Calculations with LDA in CP2K 2026.2 gave the densities of the 13 crystals that contain phosphorus shown below. The mean atomic mass is not a computed result. It follows from the chemical formula.

| crystal | structure | mean atomic mass (u) | density (g/cm³) |
|---|---|---|---|
| AlInBiP | Pm | 95.44 | 5.8 |
| MgCdPb2P4 | I-4 | 84.38 | 5.5 |
| In4AsP2N | P-42m | 76.27 | 5.6 |
| Mo2AsP | Pmc2_1 | 74.45 | 8.3 |
| Al2In2As3P | R3m | 67.42 | 4.6 |
| CoPSe3 | R-3 | 65.36 | 5.8 |
| AlInP2 | I-42d | 50.94 | 3.8 |
| V3Ga3P8 | P-6 | 43.56 | 3.8 |
| Al2InP2N | I-4m2 | 40.79 | 3.9 |
| Al6As3P2N | P31m | 38.55 | 3.4 |
| B2PN | P4/mmm | 16.65 | 3.5 |
| AlB5P2N4 | P3m1 | 16.58 | 2.6 |
| B6PN5 | P-6m2 | 13.82 | 2.3 |

- The density ranges from 2.3 g/cm³ for B6PN5 to 8.3 g/cm³ for Mo2AsP.
- Crystals with a higher mean atomic mass tend to have a higher density as well.
- MgCdPb2P4 and CoPSe3 depart from this. MgCdPb2P4 has the higher mean atomic mass (84.38 u against 65.36 u), yet its density is lower (5.5 g/cm³ against 5.8 g/cm³).
- The volume per atom of MgCdPb2P4 is 25.4 Å³, that of CoPSe3 is 18.8 Å³. Since density is mean atomic mass over volume per atom, the larger volume makes MgCdPb2P4 less dense than CoPSe3, despite its heavier atoms.